Calculations with PBE in FLEUR MaX-R8.1 gave the densities of states near the Fermi level listed here for 12 crystals that contain carbon. The structures had been relaxed beforehand with PBEsol. The mean atomic mass was not a calculated result but followed from the formula.

```
crystal           DOS within 0.2 eV of the Fermi level (states/eV per atom)  mean atomic mass (u)
Ga2BC2 (I4/mmm)                                                        0.15                 34.86
Ni3C (P6_322)                                                          0.64                 47.02
Zr3CN2 (I4/mmm)                                                        0.26                 52.28
Zr4CN3 (Pm-3m)                                                         0.29                 52.37
In4C3 (R-3m)                                                           0.04                 70.76
Sb2CS (P6_3/mmc)                                                       0.25                 71.90
NbWC2 (R-3m)                                                           0.41                 75.19
TaMoC2 (R-3m)                                                          0.44                 75.23
Nb3WC2 (Cm)                                                            0.39                 81.10
Ta3NbC4 (Cmmm)                                                         0.32                 85.47
TiRuWC (P6_3mc)                                                        0.64                 86.20
Hf4C3N (Pm-3m)                                                         0.18                 95.50
```

No clear relation between density of states near the Fermi level and mean atomic mass showed up in this table. For the crystals that contain tungsten, 3 in all, the mean density of states near the Fermi level came to 0.48 states/eV per atom. The others averaged 0.29 states/eV per atom.